**Crystals of space group P422 compared by lattice parameter a and formation energy**

Here we look at 8 crystals of space group P422. For each one, the lattice parameter a and formation energy were computed with PBEsol, using Quantum ESPRESSO 7.5, and the results are collected in the table.

| crystal | a (Å) | formation energy (eV/atom) |
|---|---|---|
| HfNbGe2O8 | 5.068 | −2.37 |
| LiAuRh2Pb8 | 6.883 | −0.10 |
| In8NiCuAg2 | 6.665 | −0.05 |
| Nb8Ni2SiSn | 6.255 | −0.20 |
| ZrHfTi2O8 | 5.054 | −3.35 |
| HfTi2NbO8 | 5.008 | −3.07 |
| TaNbSe8 | 5.885 | −0.57 |
| CsK3Ag4F12 | 6.145 | −1.85 |

There is a tendency here, though not a strict law. A larger lattice parameter a generally goes with a higher formation energy. Not every pair follows this rule. LiAuRh2Pb8 has a larger lattice parameter a than In8NiCuAg2 (6.883 Å against 6.665 Å), yet its formation energy is lower: −0.10 eV/atom against −0.05 eV/atom. Of all the crystals listed, LiAuRh2Pb8 has the largest lattice parameter a and HfTi2NbO8 the smallest lattice parameter a, with 6.883 Å and 5.008 Å. A mean lattice parameter a of 5.043 Å for the 3 crystals that contain hafnium stands against 6.367 Å for all the others.